**Films that contain magnesium: mean nearest-neighbour distance and surface energy**

The following values of mean nearest-neighbour distance and surface energy were calculated for 9 films that contain magnesium with MACE-MPA-0, using MACE 0.3.16.

```
crystal,crystal structure,film,mean nearest-neighbour distance (Å),surface energy (J/m²)
MgZnO2(11-20),R-3m,4.5 Å,2.06,1.8
MgHf2O5(001),Cmcm,15.5 Å,2.00,1.6
MgGeN2(11-20),P3m1,9.6 Å,1.87,1.2
MgZn5O6(10-10),P31m,4.9 Å,1.92,1.0
Mg2Si(111),antifluorite,7.3 Å,2.70,0.7
Mg2CdO3(010),Immm,6.7 Å,2.17,0.6
MgAgSb(100),P4/nmm,6.7 Å,2.79,0.5
Mg4InSb(11-20),R-3m,4.8 Å,2.91,0.5
MgTe(11-20),wurtzite,11.4 Å,2.77,0.3
```

In most cases, a higher surface energy goes with a smaller mean nearest-neighbour distance. The tendency does not hold for MgZnO2(11-20) and MgGeN2(11-20). The surface energy of MgZnO2(11-20) is higher, 1.8 J/m² against 1.2 J/m², but its mean nearest-neighbour distance, 2.06 Å, is larger than that of MgGeN2(11-20), 1.87 Å. The 4 crystals that contain oxygen have a mean surface energy of 1.2 J/m², the others one of 0.6 J/m².